Results: formation energy and mean nearest-neighbour distance of crystals that contain indium

For 10 crystals that contain indium, the formation energy and mean nearest-neighbour distance were computed with PBE using the unnamed code, and the results are collected in the following table.

```
crystal          structure  formation energy (eV/atom)  mean nearest-neighbour distance (Å)
AlIn3           Cu3Au type                      0.1233                                 3.28
In6CoCu2Ag3           P2/m                      0.0426                                 2.74
In3Sb2P              I-4m2                     −0.1013                                 2.75
Ga4InSb5               R3m                     −0.1367                                 2.70
Al2In4P3N3              Cm                     −0.1573                                 2.14
YAlIn2N4              Pmm2                     −0.3846                                 2.24
AlGaIn2Se3S3            P1                     −0.5739                                 2.48
InHF          half-Heusler                     −0.6591                                 2.43
LiInSe2             Pna2_1                     −0.8799                                 2.58
Ba2InSbO6              R-3                     −2.1019                                 2.19
```

The smallest mean nearest-neighbour distance was calculated for Al2In4P3N3, 2.14 Å, whereas AlIn3 reaches the largest mean nearest-neighbour distance in the set, 3.28 Å. The formation energies roughly follow the mean nearest-neighbour distances, with the higher formation energies found mostly among the crystals of larger mean nearest-neighbour distance. This does not hold for LiInSe2 compared with Al2In4P3N3. With a larger mean nearest-neighbour distance, 2.58 Å versus 2.14 Å, LiInSe2 nonetheless has a lower formation energy, −0.8799 eV/atom versus −0.1573 eV/atom.